**Crystals of space group P4/mmm: mean nearest-neighbour distance, Young's modulus and Grüneisen parameter**

Listed are 17 crystals of space group P4/mmm with their mean nearest-neighbour distance, Young's modulus and Grüneisen parameter, all computed at the PBEsol level in VASP.

| crystal | mean nearest-neighbour distance (Å) | Young's modulus (GPa) | Grüneisen parameter at 300 K |
|---|---|---|---|
| TiNbH4 | 1.9122 | 153.2 | 1.1 |
| K4SeS | 3.2199 | 24.1 | 1.3 |
| Mg4SiGe | 2.7439 | 103.6 | 1.4 |
| SrCaTe2 | 3.2341 | 57.8 | 1.5 |
| La2PS | 2.9414 | 120.8 | 1.5 |
| NbWSi4 | 2.6344 | 400.4 | 1.6 |
| RbKBr2 | 3.3575 | 19.1 | 1.6 |
| NaPb | 3.3300 | 37.6 | 1.7 |
| NbAlCo2 | 2.4952 | 259.5 | 1.8 |
| Al2NiOs | 2.5448 | 304.8 | 1.8 |
| Sc2AgRh | 2.8414 | 109.9 | 2.0 |
| BaCaS2 | 3.0206 | 77.0 | 2.0 |
| LaSnPb2 | 3.4183 | 68.6 | 2.0 |
| VPt | 2.6693 | 396.6 | 2.2 |
| TiRu6W | 2.6864 | 377.4 | 2.4 |
| AgPt | 2.7719 | 137.7 | 2.6 |
| AgAu | 2.8504 | 97.4 | 2.7 |

A larger mean nearest-neighbour distance tends to go with a lower Young's modulus. VPt is an exception: its mean nearest-neighbour distance is larger than that of TiNbH4 (2.6693 Å against 1.9122 Å), yet its Young's modulus is higher (396.6 GPa against 153.2 GPa).

Another exception concerns LaSnPb2, whose mean nearest-neighbour distance of 3.4183 Å is larger than the 3.2199 Å of K4SeS, but whose Young's modulus of 68.6 GPa is higher than the 24.1 GPa of K4SeS. The Young's modulus averages 271.0 GPa among the 3 crystals that contain niobium and 138.0 GPa among the others.